The change in volume per atom and distance to the site's neighbours of 17 antimony-doped crystals that contain nitrogen were computed with PET-OMat-S. UPET was used for all runs, and the table shows the results.

| crystal | crystal structure | defect | change in volume (%) | mean distance to neighbours (Å) |
|---|---|---|---|---|
| ZrTaNb2N4 | P3m1 | Sb-doped, cell of 32 atoms | 2.09 | 2.37 |
| Hf3Sn3N8 | R-3m | Sb-doped, cell of 28 atoms | 0.13 | 2.18 |
| Si3Ge3N8 | R-3m | Sb-doped, cell of 28 atoms | 4.09 | 2.08 |
| CrMoCN | P3m1 | Sb-doped, cell of 36 atoms | 2.63 | 2.32 |
| Zn2PN3 | Cmc2_1 | Sb-doped, cell of 36 atoms | 6.87 | 2.34 |
| Si2GeSn3N8 | Imm2 | Sb-doped, cell of 28 atoms | 0.03 | 2.11 |
| NaSnN | P6_3mc | Sb-doped, cell of 24 atoms | 0.39 | 2.16 |
| GaN | zinc blende | Sb-doped, cell of 32 atoms | 3.61 | 2.22 |
| Hf2Ta3NbN6 | P-6m2 | Sb-doped, cell of 48 atoms | 1.27 | 2.36 |
| Ge3Sn3N8 | C2 | Sb-doped, cell of 28 atoms | 2.65 | 2.02 |
| SiGeSnN4 | Cm | Sb-doped, cell of 28 atoms | -0.18 | 2.11 |
| Hf2Ti2NbN5 | R3m | Sb-doped, cell of 40 atoms | 1.99 | 2.35 |
| Si2N2O | Cmc2_1 | Sb-doped, cell of 30 atoms | 3.49 | 2.06 |
| Ti5SiN8 | I-4 | Sb-doped, cell of 28 atoms | 2.30 | 2.00 |
| Si3N4 | P31c | Sb-doped, cell of 28 atoms | 4.71 | 2.01 |
| Sn3N4 | Fd-3m | Sb-doped, cell of 28 atoms | 0.36 | 2.09 |
| WMoN2 | Pmc2_1 | Sb-doped, cell of 32 atoms | 2.40 | 2.37 |

Compare Sb-doped Si3Ge3N8 (distance to the site's neighbours 2.08 Å, change in volume per atom 4.09 %) with Sb-doped Sn3N4 (distance to the site's neighbours 2.09 Å, change in volume per atom 0.36 %). The distances to the site's neighbours nearly match, the changes in volume per atom do not. The data give no clear trend between the distance to the site's neighbours and the change in volume per atom. Of the crystals in the table, 3 contain niobium. They average 2.36 Å in distance to the site's neighbours. The remaining crystals average 2.15 Å.